**Films with (001) faces: calculated work function and mean nearest-neighbour distance**

Calculations with PBEsol, run in the unnamed code, gave the work function and mean nearest-neighbour distance of 9 films with (001) faces, which are listed in the table.

```
crystal        crystal structure                     film  work function (eV)  mean nearest-neighbour distance (Å)
ThGe2(001)                  Cmcm                    4.0 Å                3.77                               2.6684
Ir(001)                      fcc                    7.7 Å                5.69                               2.6391
HfTa2Si6(001)               C222                   19.9 Å                4.25                               2.5815
FeCo3(001)                     –  14 Å, Fe at the surface                4.85                               2.4356
FeNi(001)                      –   9 Å, Fe at the surface                4.65                               2.4239
Pt2SiGe(001)                P2_1                   10.9 Å                4.69                               2.4140
Fe(001)                      bcc                   17.0 Å                4.01                               2.4059
TiNi2Si3(001)                  –   8 Å, Ti at the surface                3.83                               2.2807
FeAsSe(001)               P2_1/c                   10.8 Å                4.95                               2.2685
```

Ir(001) gave the largest work function of all the crystals listed (5.69 eV), and ThGe2(001) gave the smallest work function (3.77 eV). Within this set, knowing the mean nearest-neighbour distance of a crystal said little about its work function. TiNi2Si3(001) and FeAsSe(001) had nearly the same mean nearest-neighbour distance (2.2807 Å and 2.2685 Å) but a clearly different work function: 3.83 eV against 4.95 eV.